The table below lists the Young's modulus, formation energy and lattice parameter a of 7 crystals of space group Pm-3m that contain nitrogen, as calculated with LDA in Quantum ESPRESSO 7.5. The mean atomic mass listed here is derived from the formula, not computed by the workflow.

| crystal | mean atomic mass (u) | Young's modulus (GPa) | formation energy (eV/atom) | a (Å) |
|---|---|---|---|---|
| Hf4C3N | 95.5 | 507.2 | -1.3683 | 4.55 |
| LaSc3N | 57.6 | 86.5 | -0.6653 | 4.54 |
| Hf4CN3 | 96.0 | 477.2 | -1.9422 | 4.49 |
| Sc3InN | 52.7 | 226.2 | -1.3720 | 4.37 |
| Sc3AlN | 35.2 | 230.4 | -1.2888 | 4.33 |
| Sc3AuN | 69.2 | 159.8 | -1.3565 | 4.30 |
| Ti4C3N | 30.2 | 522.8 | -1.2876 | 4.24 |

Looking at the Young's modulus column, Ti4C3N stands at the top with 522.8 GPa, whereas LaSc3N, at 86.5 GPa, has the lowest Young's modulus of the table. No clear connection between the formation energy and the Young's modulus can be seen in these results. For the 3 entries that contain carbon, the Young's modulus averages 502.4 GPa, compared with 175.7 GPa for all other entries.